The following mean nearest-neighbour distance, formation energy and band gap values were obtained from Quantum ESPRESSO 7.5 calculations with PBE. The set comprised 9 crystals that contain caesium.

| crystal | mean nearest-neighbour distance (Å) | formation energy (eV/atom) | band gap (eV) |
|---|---|---|---|
| Cs5Sr2BiSb2 (I4mm) | 3.777 | -0.56 | 0.17 |
| Cs2LiPb3I9 (P-3m1) | 3.395 | -0.98 | 1.52 |
| CsPbBr3 (Amm2) | 3.176 | -1.42 | 1.94 |
| CsMnI3 (P6_3/mmc) | 3.162 | -1.05 | 1.88 |
| Cs2Au2I3Cl3 (Fmm2) | 2.782 | -0.98 | 0.67 |
| CsRbMg2Cl6 (P-6m2) | 2.750 | -1.99 | 4.98 |
| CsPbF3 (I4/mcm) | 2.602 | -2.53 | 3.14 |
| CsZr2BiO6 (P4/mmm) | 2.252 | -2.42 | 1.97 |
| CsLiZnF4 (P4/mmm) | 2.202 | -2.49 | 3.97 |

Crystals with a larger mean nearest-neighbour distance generally had a higher formation energy as well. The trend did not hold for CsPbBr3 compared with Cs2Au2I3Cl3. Although CsPbBr3 had the larger mean nearest-neighbour distance (3.176 Å versus 2.782 Å), its formation energy (-1.42 eV/atom) was lower than that of Cs2Au2I3Cl3 (-0.98 eV/atom).